Table of net spin moment per atom and volume per atom: crystals of three elements

VASP calculations with PBE gave the net spin moment per atom and volume per atom of the 7 crystals of three elements set out in the table. Mean atomic masses are worked out from the formulae alone and are not part of the computed results.

```json
[
  {"crystal": "SrFe2Si9 (C2/c)", "net moment per atom (μB)": 0.0, "volume per atom (Å³)": 16.21, "mean atomic mass (u)": 37.7},
  {"crystal": "YAl3Ni2 (P6/mmm)", "net moment per atom (μB)": 0.0, "volume per atom (Å³)": 15.89, "mean atomic mass (u)": 47.9},
  {"crystal": "La4Fe5As8 (Amm2)", "net moment per atom (μB)": 0.1, "volume per atom (Å³)": 19.46, "mean atomic mass (u)": 84.4},
  {"crystal": "ScMn2Al9 (P6/mmm)", "net moment per atom (μB)": 0.2, "volume per atom (Å³)": 15.81, "mean atomic mass (u)": 33.1},
  {"crystal": "CoIr3C (P4/mmm)", "net moment per atom (μB)": 0.4, "volume per atom (Å³)": 12.71, "mean atomic mass (u)": 129.5},
  {"crystal": "HfCrN2 (Imm2)", "net moment per atom (μB)": 0.5, "volume per atom (Å³)": 10.58, "mean atomic mass (u)": 64.6},
  {"crystal": "YCo3Pd2 (P6_322)", "net moment per atom (μB)": 0.8, "volume per atom (Å³)": 15.17, "mean atomic mass (u)": 79.8}
]
```

There is a general tendency in the table for a larger net spin moment per atom to go with a smaller volume per atom, although it does not hold for every pair. La4Fe5As8 goes against this: its net spin moment per atom is larger than that of YAl3Ni2 (0.1 μB against 0.0 μB), yet its volume per atom is larger (19.46 Å³ against 15.89 Å³).

As is usual with PBE, volumes are likely slightly overestimated and densities slightly underestimated.